# Effective hole mass, band gap and effective electron mass, crystals of three elements

Effective hole mass, band gap and effective electron mass of 6 crystals of three elements, from RPBE calculations in SIESTA. Structures were relaxed beforehand with PBEsol. RPBE band gaps typically fall short of measured ones.

| crystal | structure | hole mass (mₑ) | band gap (eV) | electron mass (mₑ) |
|---|---|---|---|---|
| In2AsP | Pm | 0.080 | 0.4 | 0.03 |
| Cd3Te2S | Imm2 | 0.215 | 0.9 | 0.09 |
| SrTiO3 | P6_3/mmc | 1.459 | 1.9 | 0.65 |
| Si3GeO8 | P3 | 1.886 | 5.0 | 1.51 |
| SnSiO4 | C222_1 | 3.528 | 3.1 | 0.59 |
| SnSiO4 | P2_1 | 4.667 | 2.5 | 0.58 |

Where band gap is larger, effective electron mass is mostly larger as well. SnSiO4 (C222_1) and SrTiO3 go against this. SnSiO4 (C222_1) has the larger band gap (3.1 eV against 1.9 eV) but a smaller effective electron mass (0.59 mₑ against 0.65 mₑ). 3 crystals contain silicon. Their mean band gap is 3.5 eV, that of the others 1.1 eV.